### Computed minimum optical phonon frequency, elastic constant C33, longitudinal speed of sound and maximum zone-centre phonon frequency without LO shift for crystals of four elements

The table lists the calculated minimum optical phonon frequency, elastic constant C33, longitudinal speed of sound and maximum zone-centre phonon frequency without LO shift of 12 crystals of four elements. All values were obtained with MACE-MPA-0+D3(BJ) in MACE.

| crystal | structure | min. optical phonon at Γ (cm⁻¹) | C33 (GPa) | longitudinal speed of sound (km/s) | max. phonon at Γ, no LO shift (cm⁻¹) |
|---|---|---|---|---|---|
| Li2HfTeO6 | R3 | 153 | 240.4 | 6.228 | 780.0 |
| ScAlGaN3 | P3m1 | 124 | 476.8 | 8.748 | 688.8 |
| Cs2ZnS2O6 | R-3m | 76 | 48.1 | 4.003 | 848.0 |
| La2SnPbO6 | R-3 | 72 | 97.4 | 4.295 | 571.1 |
| AlGa2AsP2 | P3m1 | 66 | 158.9 | 5.979 | 425.5 |
| Ga2InCuO4 | P-6m2 | 50 | 357.1 | 5.883 | 688.6 |
| InCdSbS | R3m | 34 | 89.8 | 3.541 | 268.6 |
| Mg3Zn2CdS6 | P3m1 | 27 | 108.2 | 5.299 | 394.8 |
| MgCd4Te2Se3 | R3m | 20 | 66.4 | 3.341 | 252.2 |
| NbAg3Te3Se | R3m | 17 | 37.2 | 2.659 | 256.1 |
| Lu2YGaO6 | P-6m2 | −90 | 194.2 | 5.609 | 691.5 |
| LuSc2AlO6 | P-6m2 | −121 | 242.7 | 6.909 | 782.3 |

Of the crystals listed, ScAlGaN3 has the highest elastic constant C33 (476.8 GPa) and NbAg3Te3Se the lowest elastic constant C33 (37.2 GPa). The longitudinal speeds of sound and elastic constants C33 in the table are broadly correlated: crystals with a higher longitudinal speed of sound mostly show a higher elastic constant C33. This trend is not followed by Li2HfTeO6 and Ga2InCuO4. For Li2HfTeO6, the longitudinal speed of sound is 6.228 km/s and the elastic constant C33 is 240.4 GPa, while for Ga2InCuO4 they are 5.883 km/s and 357.1 GPa. Thus the longitudinal speed of sound of Li2HfTeO6 is higher, but its elastic constant C33 is lower. AlGa2AsP2 and Ga2InCuO4 have nearly the same longitudinal speed of sound (5.979 km/s and 5.883 km/s), but their elastic constants C33 differ clearly (158.9 GPa and 357.1 GPa). Imaginary phonon frequencies are listed as negative numbers in the table. Their presence shows that the structure is not stable in the given form.